Lattice parameter a and transverse speed of sound of crystals with the fcc structure

Calculations with LDA, performed in VASP 6.6.1, provide the lattice parameter a and transverse speed of sound of the 14 crystals with the fcc structure gathered in the following table.

```json
[
  {"crystal": "Tc", "a (Å)": 3.81, "transverse speed of sound (km/s)": 3.60},
  {"crystal": "Rh", "a (Å)": 3.76, "transverse speed of sound (km/s)": 3.77},
  {"crystal": "Ni", "a (Å)": 3.42, "transverse speed of sound (km/s)": 3.37},
  {"crystal": "Pb", "a (Å)": 4.89, "transverse speed of sound (km/s)": 1.07},
  {"crystal": "Cu", "a (Å)": 3.53, "transverse speed of sound (km/s)": 2.55},
  {"crystal": "Y", "a (Å)": 4.90, "transverse speed of sound (km/s)": 2.32},
  {"crystal": "Ir", "a (Å)": 3.82, "transverse speed of sound (km/s)": 3.29},
  {"crystal": "Fe", "a (Å)": 3.38, "transverse speed of sound (km/s)": 4.53},
  {"crystal": "Co", "a (Å)": 3.42, "transverse speed of sound (km/s)": 3.62},
  {"crystal": "Mn", "a (Å)": 3.43, "transverse speed of sound (km/s)": 4.04},
  {"crystal": "Pt", "a (Å)": 3.90, "transverse speed of sound (km/s)": 1.81},
  {"crystal": "Au", "a (Å)": 4.05, "transverse speed of sound (km/s)": 1.13},
  {"crystal": "Mg", "a (Å)": 4.44, "transverse speed of sound (km/s)": 2.91},
  {"crystal": "Ag", "a (Å)": 4.00, "transverse speed of sound (km/s)": 1.85}
]
```

The highest transverse speed of sound in the table belongs to Fe (4.53 km/s), and the lowest to Pb (1.07 km/s). Crystals with a larger lattice parameter a tend to have a lower transverse speed of sound. An example of an exception is provided by Rh and Ni. The lattice parameter a is larger for Rh (3.76 Å) than for Ni (3.42 Å), but the transverse speed of sound is higher for Rh, at 3.77 km/s against 3.37 km/s.